**Values of density, volume per atom and formation energy obtained for crystals that contain selenium**

Calculations with PBEsol in the unnamed plane-wave code gave the density, volume per atom and formation energy of 7 crystals that contain selenium, which are collected in the table below. The mean atomic mass was determined from the chemical formula and not from the calculations.

```
crystal	mean atomic mass (u)	density (g/cm³)	volume per atom (Å³)	formation energy (eV/atom)
Cs2TeSeO8 (I-4m2)	50.03	3.990	20.8	-0.839
Cu3AsSeS3 (R3m)	55.09	4.920	18.6	-0.208
Sn4Te2SeS5 (Cm)	80.78	5.183	25.9	-0.325
Sc2GeTe3Se (Imm2)	89.19	5.525	26.8	-0.894
Sn3SeS2 (Immm)	83.20	5.635	24.5	-0.459
CdHgSnSe3 (P3m1)	111.44	5.956	31.1	-0.281
Hf3TiSe8 (P1)	101.26	7.729	21.8	-1.149
```

No crystal in the table exceeded CdHgSnSe3 in volume per atom (31.1 Å³), and none fell below Cu3AsSeS3 (18.6 Å³). Crystals with a larger volume per atom tended to have a higher mean atomic mass as well. One exception was Sn4Te2SeS5, whose volume per atom of 25.9 Å³ was larger than the 21.8 Å³ of Hf3TiSe8, while its mean atomic mass, 80.78 u, was lower than that of Hf3TiSe8, 101.26 u. Splitting the table gave a mean volume per atom of 27.2 Å³ for the 3 crystals that contain tin and of 22.0 Å³ for the others.

Not all of these crystals were necessarily accessible in practice. The calculations did not address this, and some structures were purely hypothetical.